# Change in volume per atom, density of states near the Fermi level and distance to the site's neighbours across point defects in crystals that contain tin

This section reports the change in volume per atom, density of states near the Fermi level and distance to the site's neighbours of 9 point defects in crystals that contain tin. The values were computed at the LDA level using SIESTA.

```
crystal   crystal structure                     defect  change in volume (%)  DOS within 0.4 eV of the Fermi level (states/eV per atom)  mean distance to neighbours (Å)
YSn3             Cu3Au type                   12.5% Hf                 -0.94                                                        0.5                            3.201
Ag2AuSn                P3m1                     25% Cd                  2.87                                                        0.3                            3.053
Mg6SnAs                Amm2                   16.7% Ag                 -6.49                                                        0.3                            3.033
Ni3Sn2S2               R-3m                     25% As                 -1.96                                                        0.5                            2.689
Sn4Te3S5                 Cm                   12.5% Al                 -2.05                                                        0.3                            2.538
SnO                  P4/nmm                     25% Tl                  0.38                                                        0.2                            2.447
CdSn5O6                Pmm2  N-doped, cell of 24 atoms                  1.30                                                        0.1                            2.198
NbSnS2             P6_3/mmc                    6.25% O                 -0.88                                                        0.3                            2.079
SnC                    P3m1                    16.7% N                  0.85                                                        0.2                            1.519
```

The distance to the site's neighbours ranges from 1.519 Å for SnC with 16.7% N to 3.201 Å for YSn3 with 12.5% Hf. A higher density of states near the Fermi level usually goes together with a larger distance to the site's neighbours in this table. The tendency does not hold for Ni3Sn2S2 with 25% As and Ag2AuSn with 25% Cd. Of the two, Ni3Sn2S2 with 25% As has the higher density of states near the Fermi level, at 0.5 states/eV per atom compared with 0.3 states/eV per atom. Its distance to the site's neighbours, however, is smaller: 2.689 Å compared with 3.053 Å.